# Band gap, effective hole mass and effective electron mass for a set of crystals that contain sulfur: calculated values

Calculations with PBEsol in VASP were carried out for 8 crystals that contain sulfur. The table gives the resulting band gap, effective hole mass and effective electron mass.

| crystal | band gap (eV) | hole mass (mₑ) | electron mass (mₑ) |
|---|---|---|---|
| ZrHfTeSeS2 (C2) | 1.17 | 1.33 | 1.3 |
| Cd3Pb3SeS5 (P3m1) | 0.52 | 1.11 | 0.7 |
| InAuS3 (C2/c) | 0.42 | 0.95 | 0.5 |
| Mg5Te4S (R3m) | 1.79 | 0.47 | 0.2 |
| Mg2Cd2SeS3 (Amm2) | 1.60 | 0.44 | 0.2 |
| AlAgSeS (Cc) | 1.42 | 0.44 | 0.2 |
| Zn5TeS4 (I-4m2) | 1.01 | 0.45 | 0.1 |
| Zn6Te2Se3S (C2) | 1.11 | 0.23 | 0.1 |

As a rule, the crystals whose effective electron mass is larger are also those whose effective hole mass is larger. The tendency is not without exceptions. Not every pair follows the trend, however. Mg2Cd2SeS3 has a larger effective electron mass than Zn5TeS4, with 0.2 mₑ compared with 0.1 mₑ, but its effective hole mass of 0.44 mₑ is smaller than the 0.45 mₑ of Zn5TeS4.

The band gaps obtained with PBEsol tend to be smaller than those found by measurement.